### Computed energy above the bulk, mean nearest-neighbour distance and band gap for a set of sheets that contain selenium

This data set lists the energy above the bulk, mean nearest-neighbour distance and band gap of 13 sheets that contain selenium, all calculated with optB88-vdW in CP2K.

| crystal | form | energy above the bulk (J/m²) | mean nearest-neighbour distance (Å) | band gap (eV) |
|---|---|---|---|---|
| W2Se3S | single layer | 0.40 | 2.492 | 1.572 |
| WSe2 | 5 layers | 0.41 | 2.562 | 1.112 |
| BiSbTeSe2 | single layer | 0.41 | 2.960 | 0.867 |
| HfSe2 | 4 layers | 0.41 | 2.682 | 0.630 |
| Al2SeS | single layer | 0.34 | 2.400 | 2.138 |
| TaPtTe2Se2 | single layer | 0.39 | 2.618 | 0.000 |
| HfSnSe2S2 | 2 layers | 0.39 | 2.584 | 0.000 |
| HfWSe4 | single layer | 0.41 | 2.603 | 0.000 |
| W2SeS3 | single layer | 0.46 | 2.442 | 1.756 |
| NbSnSe4 | single layer | 0.42 | 2.660 | 0.000 |
| Ge2SeS | 3 layers | 0.53 | 2.519 | 1.247 |
| GaIn3Se4 | single layer | 0.32 | 2.620 | 1.399 |
| Mo2SeS3 | single layer | 0.43 | 2.451 | 1.549 |

As a rule, though not without exceptions, the crystals whose band gap is larger are those whose mean nearest-neighbour distance is smaller. An example that runs the other way is BiSbTeSe2, whose band gap of 0.867 eV is larger than the 0.000 eV of TaPtTe2Se2, while its mean nearest-neighbour distance, 2.960 Å, is larger than the 2.618 Å found for TaPtTe2Se2. The mean band gap is 0.210 eV among the 3 crystals that contain hafnium and 1.164 eV among the rest.